## Point defects in crystals that contain oxygen: calculated maximum gap near the Fermi level and defect formation energy

Using r2SCAN in the unnamed plane-wave code, we calculated the maximum gap near the Fermi level and defect formation energy of 10 point defects in crystals that contain oxygen, which the table below summarizes.

| crystal | crystal structure | defect | max. gap near the Fermi level (eV) | defect formation energy (eV) |
|---|---|---|---|---|
| SiO2 | P4_2/mnm | H interstitial, cell of 25 atoms | 6.51 | 6.70 |
| LiH3C3N3ClO3 | R3m | O vacancy, cell of 27 atoms | 3.82 | 4.34 |
| Zr3GeO8 | I-42m | Zr vacancy (8-fold site), cell of 47 atoms | 3.52 | 18.33 |
| SiGe3O8 | P2/m | O vacancy (site 4 of 4), cell of 47 atoms | 2.81 | 4.95 |
| ZrTi3O8 | Pm | O vacancy (site 2 of 8), cell of 23 atoms | 2.71 | 6.32 |
| Hf2SiSnO8 | I-4m2 | Hf vacancy (8-fold site), cell of 23 atoms | 2.13 | 18.80 |
| SiGeO4 | C2 | Si vacancy, cell of 35 atoms | 1.93 | 15.26 |
| MgZn2O3 | Pmm2 | Zn vacancy (site 1 of 3), cell of 23 atoms | 1.79 | 6.22 |
| ZrTi2Pb3O9 | Pmm2 | Ti vacancy, cell of 29 atoms | 1.75 | 14.48 |
| PbTiO3 | P4mm | O vacancy (next to 2 Ti), +2% biaxial strain in the (001) plane, cell of 39 atoms | 1.51 | 5.18 |

Ordering the crystals by maximum gap near the Fermi level does not produce a recognizable trend in the defect formation energy. The largest maximum gap near the Fermi level in the set belongs to the H interstitial in SiO2, at 6.51 eV, while the O vacancy in PbTiO3 has the smallest maximum gap near the Fermi level, at 1.51 eV.

Each defect is neutral, and its energy refers to exchange of atoms with the pure elements.